**Bulk modulus and volume per atom of crystals that contain barium**

Here are 14 crystals that contain barium with their bulk modulus and volume per atom. The values were calculated with SevenNet-l3i5, using SevenNet. Calculations of this sort don't establish that each crystal can be made, and some of them exist only on paper.

| crystal | bulk modulus (GPa) | volume per atom (Å³) |
|---|---|---|
| Ba3CdP2O (P4/mmm) | 31 | 32.714 |
| BaCa2As2 (Cmc2_1) | 34 | 31.721 |
| BaSrCdP2 (Cmc2_1) | 41 | 29.134 |
| BaSc4Si3 (P4/mmm) | 64 | 24.217 |
| BaSrTi2S6 (P4/mmm) | 82 | 22.337 |
| Ba6Na2BiSbO12 (R-3) | 77 | 17.646 |
| Ba4ZrHfPb2O12 (I4/mmm) | 126 | 15.770 |
| BaSrZr2O6 (Pmm2) | 141 | 15.136 |
| Ba2ZrNbO6 (Fm-3m) | 155 | 14.862 |
| Ba2TaSnO6 (P4/mmm) | 102 | 14.750 |
| Ba3HfSn2O9 (Cmmm) | 146 | 14.730 |
| Ba2TaCoO6 (P4/mmm) | 116 | 13.818 |
| Ba2TiTaO6 (Fm-3m) | 144 | 13.738 |
| Ba3Ti2NbO9 (P-3m1) | 144 | 13.588 |

The volume per atom is largest for Ba3CdP2O (32.714 Å³) and smallest for Ba3Ti2NbO9 (13.588 Å³). There is a tendency for a higher bulk modulus to go with a smaller volume per atom. It is a tendency, not a strict rule. Compare Ba2ZrNbO6 with Ba2TaCoO6: the bulk modulus is 155 GPa for Ba2ZrNbO6 and 116 GPa for Ba2TaCoO6, so Ba2ZrNbO6 has the higher bulk modulus. Even so, its volume per atom of 14.862 Å³ is larger than the 13.818 Å³ of Ba2TaCoO6.